The table below lists the formation energy, mean nearest-neighbour distance, Drude plasma energy and product of resistivity and mean free path of 6 crystals of three elements, calculated with PBEsol in VASP.

| crystal | structure | formation energy (eV/atom) | mean nearest-neighbour distance (Å) | Drude plasma energy (eV) | resistivity × mean free path (×10⁻¹⁶ Ω m²) |
|---|---|---|---|---|---|
| TaNi2Si2 | I4/mmm | -0.577 | 2.33 | 4.0 | 13.403 |
| LaNi2Ge2 | I4/mmm | -0.734 | 2.53 | 4.5 | 11.638 |
| TaCo2Ru | P4/mmm | -0.231 | 2.60 | 5.3 | 6.526 |
| AlCoCu2 | R-3m | 0.070 | 2.53 | 5.8 | 8.964 |
| Ta3NbN2 | P3m1 | -0.960 | 2.16 | 6.0 | 10.443 |
| PtIrGe | half-Heusler | -0.253 | 2.49 | 7.1 | 9.711 |

In most cases, a higher formation energy is accompanied by a larger mean nearest-neighbour distance. Compared with LaNi2Ge2, PtIrGe has the higher formation energy (-0.253 eV/atom against -0.734 eV/atom) and nevertheless the smaller mean nearest-neighbour distance (2.49 Å against 2.53 Å), contrary to the tendency.